We run MACE-MPA-0+D3(BJ) calculations in MACE on 10 niobium-doped crystals and collect their change in volume per atom and substitution energy in the table below.

<table>
<tr><th>crystal</th><th>crystal structure</th><th>defect</th><th>change in volume (%)</th><th>substitution energy (eV)</th></tr>
<tr><td>HfO2</td><td>I4_1/amd</td><td>Nb-doped, −0.5% biaxial strain in the (001) plane, cell of 30 atoms</td><td>−0.9</td><td>3.4</td></tr>
<tr><td>ZrSn2Se2S4</td><td>P3m1</td><td>Nb-doped, cell of 36 atoms</td><td>−0.4</td><td>1.9</td></tr>
<tr><td>HfTiO4</td><td>Cm</td><td>Nb-doped, cell of 48 atoms</td><td>1.1</td><td>0.9</td></tr>
<tr><td>Ta3S5</td><td>P1</td><td>Nb-doped, cell of 32 atoms</td><td>0.4</td><td>0.0</td></tr>
<tr><td>Mo2SeS3</td><td>P-6m2</td><td>Nb-doped, cell of 36 atoms</td><td>0.3</td><td>−0.4</td></tr>
<tr><td>MoSeS</td><td>P-6m2</td><td>Nb-doped, cell of 24 atoms</td><td>0.1</td><td>−0.4</td></tr>
<tr><td>WSeS</td><td>P-6m2</td><td>Nb-doped, cell of 24 atoms</td><td>1.1</td><td>−0.6</td></tr>
<tr><td>WMoSeS3</td><td>P3m1</td><td>Nb-doped, cell of 36 atoms</td><td>0.5</td><td>−0.6</td></tr>
<tr><td>WMoTeSe3</td><td>P3m1</td><td>Nb-doped, cell of 24 atoms</td><td>1.2</td><td>−0.9</td></tr>
<tr><td>WSe2</td><td>P6_3/mmc</td><td>Nb-doped, cell of 24 atoms</td><td>1.2</td><td>−0.9</td></tr>
</table>

- When the change in volume per atom goes up, the substitution energy mostly goes down.
- Compare Nb-doped HfTiO4 with Nb-doped Mo2SeS3. With 1.1 % against 0.3 %, Nb-doped HfTiO4 has the larger change in volume per atom, yet its substitution energy of 0.9 eV comes out higher than the −0.4 eV we find for Nb-doped Mo2SeS3.
- Among these crystals, 4 contain tungsten. Their change in volume per atom averages 1.0 %, compared with 0.1 % for the others.

The defect energies we give are for neutral defects, with atoms exchanged with the pure elements.